Worked example: the bulk modulus, volume per atom and formation energy of crystals of space group Fmm2 that contain germanium

The following table gives calculated values for the bulk modulus, volume per atom and formation energy of 14 crystals of space group Fmm2 that contain germanium. The calculations were carried out in UPET with PET-OMat-S. Unlike the other columns, the mean atomic mass does not come from the calculations but from the formula of each crystal.

<table>
<tr><th>crystal</th><th>bulk modulus (GPa)</th><th>mean atomic mass (u)</th><th>volume per atom (Å³)</th><th>formation energy (eV/atom)</th></tr>
<tr><td>Si3Ge2C3</td><td>148</td><td>33</td><td>13.45</td><td>0.278</td></tr>
<tr><td>Si4GeSn3</td><td>57</td><td>68</td><td>26.13</td><td>0.136</td></tr>
<tr><td>Hf2Si2Ge3C</td><td>84</td><td>80</td><td>18.89</td><td>0.179</td></tr>
<tr><td>W2MoSi4Ge2</td><td>193</td><td>80</td><td>14.22</td><td>−0.226</td></tr>
<tr><td>Si4Ge3Sn</td><td>67</td><td>56</td><td>23.25</td><td>0.063</td></tr>
<tr><td>Ta10Si3Ge3</td><td>202</td><td>132</td><td>16.45</td><td>−0.445</td></tr>
<tr><td>Ti2V2SiGe3</td><td>134</td><td>55</td><td>15.10</td><td>−0.317</td></tr>
<tr><td>Si3Ge4SnC8</td><td>171</td><td>37</td><td>11.98</td><td>0.214</td></tr>
<tr><td>Si2Ge3Sn3</td><td>51</td><td>79</td><td>27.35</td><td>0.087</td></tr>
<tr><td>Fe2SiGe3</td><td>128</td><td>60</td><td>14.01</td><td>−0.083</td></tr>
<tr><td>Co2Ni2Si7Ge</td><td>147</td><td>42</td><td>13.26</td><td>−0.383</td></tr>
<tr><td>Cu2HgGeTe2S2</td><td>52</td><td>90</td><td>24.86</td><td>−0.168</td></tr>
<tr><td>Mo10Si3Ge3</td><td>216</td><td>79</td><td>14.86</td><td>−0.238</td></tr>
<tr><td>W3Si5Ge</td><td>207</td><td>85</td><td>13.95</td><td>−0.247</td></tr>
</table>

The volume per atom ranges from 11.98 Å³ for Si3Ge4SnC8 to 27.35 Å³ for Si2Ge3Sn3. Broadly speaking, the bulk modulus decreases as the volume per atom increases in this set, so that a larger volume per atom generally means a lower bulk modulus. The tendency does not hold for every pair. Compare Mo10Si3Ge3 and Co2Ni2Si7Ge: Mo10Si3Ge3 has the larger volume per atom (14.86 Å³ against 13.26 Å³), while its bulk modulus is higher (216 GPa against 147 GPa).